### Calculated minimum direct gaps for crystals of four elements

Calculations with HSE06 in Quantum ESPRESSO 7.5 were carried out for 15 crystals of four elements, and the resulting minimum direct gaps are collected in the table. Geometries were taken from a previous relaxation with r2SCAN. The column with the mean atomic mass is derived from the formula, not from the calculated results.

```
crystal     structure  minimum direct gap (eV)  mean atomic mass (u)
NaLaCo4O8       F-43m                    3.494                  37.5
NaYCo4O8        F-43m                    3.475                  34.0
KNa2CuO2         I4mm                    3.554                  30.1
Y3Sc2AlN6        P2/m                    1.226                  39.0
K2Na2I2O       I4/mmm                    2.681                  56.3
LaHfNO2          Pmma                    2.215                  72.7
Y3Sc2BN6         P2/m                    1.330                  37.6
BaSr2Ti3O9      P-3m1                    3.523                  40.0
LiScAg2Cl6      Fm-3m                    2.982                  48.0
Sr2HfTiO6        Amm2                    4.287                  49.8
Ba3HfTi2O9       Amm2                    4.253                  55.3
ZnBeHgS3         P3m1                    1.839                  61.9
K2NbVO6         Fm-3m                    1.689                  31.8
MgZnHgS3         P3m1                    1.760                  64.4
ScNbSi2O8       I-4m2                    4.638                  26.8
```

Of all entries, ScNbSi2O8 has the largest minimum direct gap, at 4.638 eV, while Y3Sc2AlN6 has the smallest minimum direct gap, at 1.226 eV. When minimum direct gap is compared with mean atomic mass, no clear pattern is found for these crystals. When only the 3 crystals that contain nitrogen are considered, the mean minimum direct gap is 1.590 eV. The rest average 3.181 eV.